This screening covered 7 crystals of space group Imm2. Their maximum zone-centre phonon frequency without LO shift, density and minimum optical phonon frequency were computed with PET-MAD-S 1.6 in UPET and are collected in the table.

```
crystal,"max. phonon at Γ, no LO shift (cm⁻¹)",density (g/cm³),min. optical phonon at Γ (cm⁻¹)
Hg3Pb2Te4Se,165.9,7.151,13.23
SnPb2SeS2,201.1,6.923,-122.57
GeSn3Pb2,202.9,6.598,24.24
ZnCd4Se5,208.1,5.494,35.66
Zn3Te2Se,210.1,5.543,59.61
In3AsP2,319.3,5.010,60.31
AlGa2SbP2,406.6,4.214,73.77
```

Sorting the table by maximum zone-centre phonon frequency without LO shift shows the density mostly decreasing as the maximum zone-centre phonon frequency without LO shift increases. Compare Zn3Te2Se and ZnCd4Se5. The maximum zone-centre phonon frequency without LO shift of Zn3Te2Se (210.1 cm⁻¹) is higher than that of ZnCd4Se5 (208.1 cm⁻¹), but the density of Zn3Te2Se (5.543 g/cm³) is higher than that of ZnCd4Se5 (5.494 g/cm³). If we split the table into crystals that contain lead and those that do not, the 3 in the first group have a mean density of 6.891 g/cm³ and the rest a mean of 5.065 g/cm³. At the two ends of the density range stand Hg3Pb2Te4Se, at the top with 7.151 g/cm³, and AlGa2SbP2, at the bottom with 4.214 g/cm³. Some frequencies in the table are listed as negative. By convention, these are imaginary frequencies, and they show that the structure, as given, is not stable. These results say nothing about whether each crystal can be made, and some of them exist only on paper.